Calculated band gap on the k-point mesh and volume per atom for crystals of space group Fmmm that contain oxygen

This report covers 19 crystals of space group Fmmm that contain oxygen. Their band gap on the k-point mesh and volume per atom were obtained from PBE+U calculations carried out with VASP. A gap below 0.1 eV counts as zero. The mean atomic mass in the table is not a result of the calculations but follows directly from the formula.

```
crystal,gap on the k-point mesh (eV),volume per atom (Å³),mean atomic mass (u)
Ba2InNiO5,0.00,16.01,58.7
Ba4La2Co6O13,1.70,15.19,55.5
Ba4La2Fe6O13,1.73,15.89,54.8
Ba2Ni3AgO6,0.00,14.97,54.6
Ba2LaFe3O7,1.25,14.88,53.3
Ba4Sc2Ni2O9,2.06,16.39,53.0
Sr4Er2Co6O13,1.48,13.74,49.9
Sr4In2Co2O9,1.83,16.02,49.5
Sr4La2Mn6O13,0.00,15.42,46.6
Ba2LiFe3O6,1.20,15.00,45.4
Sr4V2Mn2O9,0.00,14.74,41.5
Sr4Sc2Co2O9,2.59,15.32,41.3
Sr2CaMn3O6,0.77,15.37,39.7
Sr2LiFe3O6,0.00,13.90,37.1
Sr2LiMn3O6,0.24,13.45,36.9
NaCr3AgO7,0.00,11.45,33.2
Ca2LiCo3O6,0.81,11.56,30.0
NaLiMn3O7,0.95,10.48,25.6
NaLiV3O7,1.53,11.11,24.6
```

The mean atomic mass and the volume per atom broadly move together here. Where the mean atomic mass is higher, the volume per atom is mostly larger too. The tendency does not hold for Ba4La2Co6O13 and Sr4In2Co2O9. The mean atomic mass of Ba4La2Co6O13 is higher, 55.5 u compared with 49.5 u, but its volume per atom, 15.19 Å³, is smaller than that of Sr4In2Co2O9, 16.02 Å³. Of the crystals in the table, 3 contain sodium. Their mean volume per atom is 11.01 Å³, while the others have a mean of 14.87 Å³. The largest volume per atom belongs to Ba4Sc2Ni2O9 (16.39 Å³), the smallest volume per atom to NaLiMn3O7 (10.48 Å³).